# Outward shift of the neighbours, maximum shift of a host atom and defect formation energy of point defects in crystals that contain indium

The table below lists the outward shift of the neighbours, maximum shift of a host atom and defect formation energy of 10 point defects in crystals that contain indium, calculated with PET-OMat-S in UPET.

| crystal | crystal structure | defect | mean outward shift of neighbours (Å) | max. shift of a host atom (Å) | defect formation energy (eV) |
|---|---|---|---|---|---|
| AlGa3In4N8 | Cm | N vacancy (site 2 of 8), cell of 31 atoms | -0.123 | 0.18 | 0.737 |
| Ga3In3AsP5 | P3m1 | P-on-Ga antisite (site 2 of 3), cell of 36 atoms | -0.003 | 0.17 | 2.261 |
| In2PN | P-4m2 | N vacancy, cell of 31 atoms | 0.096 | 0.15 | 0.530 |
| In4SbAsP2 | R3m | Sb-on-In antisite (next to 1 P and 3 Sb), cell of 32 atoms | 0.116 | 0.50 | 1.014 |
| GaInSb2 | P-4m2 | Sb-on-In antisite, cell of 32 atoms | 0.099 | 0.10 | 1.204 |
| YScGaInN4 | P2/m | Y vacancy, cell of 31 atoms | 0.108 | 0.32 | 7.579 |
| Al3In5N8 | Cm | N vacancy (site 6 of 8), cell of 31 atoms | 0.030 | 0.27 | 2.487 |
| AlGaIn2As4 | Pmm2 | In-on-Al antisite, cell of 32 atoms | 0.152 | 0.15 | 0.479 |
| YSc2InN4 | P2/m | In-on-Y antisite, cell of 32 atoms | -0.009 | 0.04 | 4.032 |
| AlIn3O6 | R3 | In-on-Al antisite, cell of 40 atoms | 0.177 | 0.22 | 3.743 |

Of the crystals in the table, the Y vacancy in YScGaInN4 had the highest defect formation energy (7.579 eV) and the In-on-Al antisite in AlGaIn2As4 the lowest defect formation energy (0.479 eV). Sorting the crystals by maximum shift of a host atom did not bring the defect formation energy into any clear order.

Each defect was neutral, and atoms were exchanged with the pure elements in computing its energy.